# Density, formation energy and mean nearest-neighbour distance of crystals of space group P-4m2

For 11 crystals of space group P-4m2, the table gives the density, formation energy and mean nearest-neighbour distance. These are calculated values, obtained with PBEsol in VASP. Unlike the other columns, the mean atomic mass needs no calculation of this kind, since the formula alone fixes it.

\begin{tabular}{lrrrr}
\hline
crystal & density (g/cm³) & mean atomic mass (u) & formation energy (eV/atom) & mean nearest-neighbour distance (Å) \\
\hline
AlIn5Bi6 & 8.95 & 155 & 0.012 & 3.082 \\
In3CuSb2Se2 & 5.77 & 101 & -0.193 & 2.633 \\
In4As3P & 5.39 & 89 & -0.193 & 2.607 \\
MgCd3Cu8 & 8.56 & 72 & -0.041 & 2.595 \\
Sn3C & 6.46 & 92 & 0.601 & 2.439 \\
Mn2Co3Ni3 & 9.19 & 58 & -0.001 & 2.438 \\
SiPb2C & 7.92 & 114 & 1.099 & 2.436 \\
CsLiSnN2 & 5.01 & 57 & -0.101 & 2.299 \\
Zr2HfWO8 & 8.78 & 56 & -3.035 & 2.089 \\
InSbO4 & 7.30 & 50 & -1.403 & 2.062 \\
Zr3GeO8 & 6.03 & 40 & -2.958 & 2.013 \\
\hline
\end{tabular}

As a rule of thumb, a higher mean atomic mass goes with a higher formation energy in this table, with some exceptions. In3CuSb2Se2 and Mn2Co3Ni3 go against this. Although In3CuSb2Se2 has the higher mean atomic mass of the two (101 u and 58 u), its formation energy of −0.193 eV/atom is lower than the −0.001 eV/atom of Mn2Co3Ni3. CsLiSnN2 and Zr2HfWO8 have nearly the same mean atomic mass, 57 u and 56 u, but clearly different formation energies: −0.101 eV/atom and −3.035 eV/atom. Of all the crystals in the table, SiPb2C has the highest formation energy, 1.099 eV/atom, and Zr2HfWO8 the lowest, −3.035 eV/atom.